Calculated density and shear modulus of crystals that contain titanium

Below are 8 crystals that contain titanium with their density and shear modulus. The values come from calculations with PW91, run in SIESTA 5.4.2.

| crystal | structure | density (g/cm³) | shear modulus (GPa) |
|---|---|---|---|
| Li4ZrTi3 | I4mm | 2.851 | 17.4 |
| Li2ZrTi | Imma | 3.169 | 16.9 |
| Li4Zr3Ti | I4mm | 3.482 | 16.6 |
| BaCaTi2O6 | P4mm | 4.856 | 36.3 |
| Li2TiWO6 | R3 | 5.208 | 45.7 |
| TiZn | R-3m | 5.942 | 35.1 |
| SrTi2PbO6 | Fm-3m | 6.557 | 107.9 |
| TiIrO4 | Cmmm | 7.763 | 96.0 |

The shear modulus and the density tend to go together. A higher shear modulus usually comes with a higher density. Not every pair fits. For Li4ZrTi3 the shear modulus is 17.4 GPa, for Li4Zr3Ti it is 16.6 GPa, so Li4ZrTi3 has the higher shear modulus. Its density, 2.851 g/cm³, is still lower than that of Li4Zr3Ti, 3.482 g/cm³.